This table covers 19 films that contain magnesium. It gives their mean nearest-neighbour distance, density of states near the Fermi level and work function, calculated with PBEsol. The program was GPAW.

\begin{tabular}{lrrrrr}
\hline
crystal & crystal structure & film & mean nearest-neighbour distance (Å) & DOS within 0.2 eV of the Fermi level (states/eV per atom) & work function (eV) \\
\hline
Ca5Mg2(110) & – & 14 Å, Mg at the surface & 3.43 & 1.08 & 3.37 \\
MgInPb2(100) & – & 11 Å, In at the surface & 3.17 & 0.43 & 3.99 \\
MgPb(100) & – & 11 Å, Mg at the surface & 3.13 & 0.47 & 3.82 \\
KMg3Hg2Bi3(100) & – & 7 Å, Hg at the surface & 3.05 & 0.68 & 4.38 \\
Ba5Mg3Ag2Ge5(100) & – & 12 Å, Ag at the surface & 2.90 & 0.60 & 2.90 \\
MgTi(110) & CsCl type & 11.8 Å & 2.84 & 1.52 & 4.06 \\
Mg2Ag(001) & – & 10 Å, Mg at the surface & 2.81 & 0.32 & 3.43 \\
Ca2MgCdSi2(11-20) & – & 9 Å, Cd at the surface & 2.80 & 0.60 & 4.05 \\
Mg2Al10Cd3(100) & – & 7 Å, Mg at the surface & 2.80 & 0.43 & 3.68 \\
BaMg2Ge2(100) & I4/mmm & 6.9 Å & 2.79 & 0.52 & 3.57 \\
Li2Mg3Au(10-10) & P-3m1 & 12.0 Å & 2.77 & 0.42 & 3.24 \\
MgPd3(111) & Cu3Au type & 6.8 Å & 2.74 & 1.12 & 4.75 \\
MgScPt2(111) & – & 8 Å, Pt at the surface & 2.74 & 0.82 & 3.77 \\
MgScGe2(010) & Amm2 & 8.1 Å & 2.65 & 0.56 & 4.06 \\
MgAl2Cu(001) & Cmcm & 14.2 Å & 2.53 & 0.36 & 4.28 \\
MgMnGe(100) & – & 8 Å, Mg at the surface & 2.53 & 0.64 & 4.29 \\
MgMn2ZnGe2(100) & – & 8 Å, Zn at the surface & 2.51 & 0.55 & 4.38 \\
Mg3Cu2O5(001) & – & 10 Å, Cu at the surface & 2.11 & 0.49 & 5.41 \\
Mg2Al3B10(11-20) & – & 8 Å, Mg at the surface & 1.89 & 0.21 & 4.30 \\
\hline
\end{tabular}

The density of states near the Fermi level is highest for MgTi(110), 1.52 states/eV per atom, and lowest for Mg2Al3B10(11-20), 0.21 states/eV per atom. No consistent relation between the density of states near the Fermi level and the mean nearest-neighbour distance appears in this set. Crystals that contain aluminium: 3 entries, mean density of states near the Fermi level 0.33 states/eV per atom. All others: mean density of states near the Fermi level 0.68 states/eV per atom.